For 12 crystals of two elements, formation energy and maximum zone-centre phonon frequency without LO shift were computed at the PBE level with CP2K 2026.2, as listed below.

| crystal | structure | formation energy (eV/atom) | max. phonon at Γ, no LO shift (cm⁻¹) |
|---|---|---|---|
| TiO2 | P4_2/mnm | -3.01 | 770.73 |
| Al2Pd | antifluorite | -0.59 | 271.40 |
| WC | WC type | -0.24 | 609.62 |
| PdSe | NiAs type | -0.23 | 176.40 |
| NbC | WC type | -0.20 | 480.04 |
| FeNi | P4/mmm | -0.09 | 293.22 |
| FePd | NiAs type | -0.01 | 228.50 |
| SiGe9 | Imm2 | 0.01 | 369.30 |
| SiGe2 | C2/m | 0.01 | 453.22 |
| Cd7Sb | P4/mmm | 0.04 | 107.65 |
| GeSn | zinc blende | 0.05 | 213.85 |
| Sn3C5 | P-43m | 1.25 | 654.25 |

The formation energy ranges from -3.01 eV/atom for TiO2 to 1.25 eV/atom for Sn3C5. No clear relation between maximum zone-centre phonon frequency without LO shift and formation energy appears in this table.